For this exercise we take 17 crystals of space group P4/mmm and tabulate their shear modulus, elastic constant C11 and maximum zone-centre phonon frequency without LO shift, values that were calculated with MACE-MPA-0 using MACE 0.3.16.

```json
[
  {"crystal": "Mn2Si5", "shear modulus (GPa)": 76.7, "C11 (GPa)": 229, "max. phonon at Γ, no LO shift (cm⁻¹)": 427.04},
  {"crystal": "CaSnSO2", "shear modulus (GPa)": 46.2, "C11 (GPa)": 254, "max. phonon at Γ, no LO shift (cm⁻¹)": 653.29},
  {"crystal": "SrCaTa2O6", "shear modulus (GPa)": 61.2, "C11 (GPa)": 363, "max. phonon at Γ, no LO shift (cm⁻¹)": 630.12},
  {"crystal": "ZnAgPt2", "shear modulus (GPa)": 55.0, "C11 (GPa)": 205, "max. phonon at Γ, no LO shift (cm⁻¹)": 177.17},
  {"crystal": "Fe4Co4CN", "shear modulus (GPa)": 100.0, "C11 (GPa)": 371, "max. phonon at Γ, no LO shift (cm⁻¹)": 592.61},
  {"crystal": "Ba2CaTa3O9", "shear modulus (GPa)": 64.0, "C11 (GPa)": 318, "max. phonon at Γ, no LO shift (cm⁻¹)": 638.96},
  {"crystal": "GdYN2", "shear modulus (GPa)": 113.5, "C11 (GPa)": 315, "max. phonon at Γ, no LO shift (cm⁻¹)": 418.63},
  {"crystal": "KLaTi2O6", "shear modulus (GPa)": 98.1, "C11 (GPa)": 308, "max. phonon at Γ, no LO shift (cm⁻¹)": 735.43},
  {"crystal": "Co2RhMo", "shear modulus (GPa)": 134.4, "C11 (GPa)": 378, "max. phonon at Γ, no LO shift (cm⁻¹)": 218.30},
  {"crystal": "Nb2CuRu", "shear modulus (GPa)": 49.0, "C11 (GPa)": 224, "max. phonon at Γ, no LO shift (cm⁻¹)": 176.23},
  {"crystal": "HfRuPb2O6", "shear modulus (GPa)": 70.0, "C11 (GPa)": 263, "max. phonon at Γ, no LO shift (cm⁻¹)": 698.55},
  {"crystal": "FeNi6Sn", "shear modulus (GPa)": 87.3, "C11 (GPa)": 268, "max. phonon at Γ, no LO shift (cm⁻¹)": 258.68},
  {"crystal": "Mn2ZnFeC", "shear modulus (GPa)": 88.4, "C11 (GPa)": 278, "max. phonon at Γ, no LO shift (cm⁻¹)": 682.85},
  {"crystal": "Co5Si3Ge2", "shear modulus (GPa)": 34.3, "C11 (GPa)": 264, "max. phonon at Γ, no LO shift (cm⁻¹)": 398.17},
  {"crystal": "HfTi2NbN4", "shear modulus (GPa)": 124.9, "C11 (GPa)": 448, "max. phonon at Γ, no LO shift (cm⁻¹)": 561.98},
  {"crystal": "Ta4WMo5", "shear modulus (GPa)": 94.2, "C11 (GPa)": 501, "max. phonon at Γ, no LO shift (cm⁻¹)": 249.32},
  {"crystal": "CsGaRe2O6", "shear modulus (GPa)": 58.0, "C11 (GPa)": 218, "max. phonon at Γ, no LO shift (cm⁻¹)": 659.24}
]
```

The shear modulus does not follow the maximum zone-centre phonon frequency without LO shift in any obvious way here.